Outward shift of the neighbours, defect formation energy, density of states near the Fermi level and maximum shift of a host atom for a set of point defects in crystals that contain nitrogen

The table below lists the outward shift of the neighbours, defect formation energy, density of states near the Fermi level and maximum shift of a host atom of 11 point defects in crystals that contain nitrogen, calculated with PBEsol in VASP.

<table>
<tr><th>crystal</th><th>crystal structure</th><th>defect</th><th>mean outward shift of neighbours (Å)</th><th>defect formation energy (eV)</th><th>DOS within 0.4 eV of the Fermi level (states/eV per atom)</th><th>max. shift of a host atom (Å)</th></tr>
<tr><td>TaVN2</td><td>P-6</td><td>V vacancy (site 2 of 3), cell of 35 atoms</td><td>0.062</td><td>5.30</td><td>0.286</td><td>0.09</td></tr>
<tr><td>ZrHfN2</td><td>R-3m</td><td>N vacancy, cell of 27 atoms</td><td>0.057</td><td>3.56</td><td>0.330</td><td>0.06</td></tr>
<tr><td>Zr2Hf2TiN5</td><td>C2/m</td><td>N vacancy (next to 2 Hf, 1 Ti and 3 Zr), cell of 29 atoms</td><td>0.061</td><td>3.52</td><td>0.369</td><td>0.10</td></tr>
<tr><td>ZrHf5N6</td><td>P2/m</td><td>N vacancy (site 4 of 4), cell of 23 atoms</td><td>0.038</td><td>3.52</td><td>0.304</td><td>0.05</td></tr>
<tr><td>Zr2CN</td><td>R-3m</td><td>N vacancy, cell of 27 atoms</td><td>0.070</td><td>3.16</td><td>0.244</td><td>0.07</td></tr>
<tr><td>Hf4TiN5</td><td>C2/m</td><td>Hf vacancy (site 2 of 2), cell of 29 atoms</td><td>0.083</td><td>2.49</td><td>0.256</td><td>0.14</td></tr>
<tr><td>YIn3N4</td><td>Pm-3m</td><td>N vacancy (next to 4 In and 2 Y), cell of 31 atoms</td><td>0.030</td><td>1.29</td><td>0.142</td><td>0.06</td></tr>
<tr><td>W2Mo3N5</td><td>P-6m2</td><td>W-on-Mo antisite (site 1 of 2), cell of 40 atoms</td><td>-0.017</td><td>0.39</td><td>0.538</td><td>0.02</td></tr>
<tr><td>HfTiVN3</td><td>P3m1</td><td>Ti-on-Hf antisite, cell of 24 atoms</td><td>-0.029</td><td>-0.26</td><td>0.471</td><td>0.17</td></tr>
<tr><td>HfTiN2</td><td>P4/mmm</td><td>Hf-on-Ti antisite, +2% biaxial strain in the (001) plane, cell of 32 atoms</td><td>0.013</td><td>-0.34</td><td>0.380</td><td>0.07</td></tr>
<tr><td>Ti3CN2</td><td>Immm</td><td>N-on-C antisite, cell of 30 atoms</td><td>0.010</td><td>-1.93</td><td>0.349</td><td>0.02</td></tr>
</table>

As a rule, the density of states near the Fermi level tends to be lower where the outward shift of the neighbours is larger. Against the tendency, the density of states near the Fermi level of the V vacancy in TaVN2 is higher than that of the N vacancy in YIn3N4 (0.286 states/eV per atom against 0.142 states/eV per atom), even though the V vacancy in TaVN2 has the larger outward shift of the neighbours (0.062 Å against 0.030 Å). At the top of the range in outward shift of the neighbours sits the Hf vacancy in Hf4TiN5 with 0.083 Å, and at the bottom the Ti-on-Hf antisite in HfTiVN3 with -0.029 Å.

All defects here are neutral. Their energies refer to atoms exchanged with the pure elements.